# Point defects in crystals that contain mercury: computed change in volume per atom and distance to the site's neighbours

The table lists 9 point defects in crystals that contain mercury. For each, the change in volume per atom and distance to the site's neighbours come from PBE calculations run in GPAW.

| crystal | crystal structure | defect | change in volume (%) | mean distance to neighbours (Å) |
|---|---|---|---|---|
| Cd5HgTe3S3 | P3m1 | P-doped, cell of 36 atoms | -2.1 | 2.509 |
| Zn3HgS4 | P3m1 | 6.25% Br, +0.75% biaxial strain in the (0001) plane | 2.5 | 2.850 |
| Hg2TeS | P-4m2 | 25% Br, −0.5% biaxial strain in the (001) plane | 4.0 | 3.060 |
| Cd4HgTe5 | R3m | Sb-doped, cell of 30 atoms | 2.0 | 3.054 |
| ZnHg2Te3 | Imm2 | 16.7% Bi | 1.1 | 2.803 |
| ZnHgSeS | R3m | 14.3% Cl | 2.4 | 2.846 |
| Cd2HgS3 | P3m1 | Cu-doped, cell of 24 atoms | -3.4 | 2.336 |
| CdHgSeS | R3m | 14.3% As | -0.1 | 2.603 |
| Cd2HgSeS2 | P3m1 | 25% In | 2.9 | 2.666 |

Of the crystals in the table, Hg2TeS with 25% Br has the largest distance to the site's neighbours, 3.060 Å, and Cu-doped Cd2HgS3 the smallest distance to the site's neighbours, 2.336 Å. There is a tendency for the distance to the site's neighbours to be larger in crystals whose change in volume per atom is larger. Compare Cd2HgSeS2 with 25% In with Sb-doped Cd4HgTe5: change in volume per atom 2.9 % against 2.0 %, distance to the site's neighbours 2.666 Å against 3.054 Å. The change in volume per atom of Cd2HgSeS2 with 25% In is larger, and still its distance to the site's neighbours is smaller. Of the crystals, 5 contain cadmium. Their mean distance to the site's neighbours is 2.634 Å, that of the others 2.890 Å.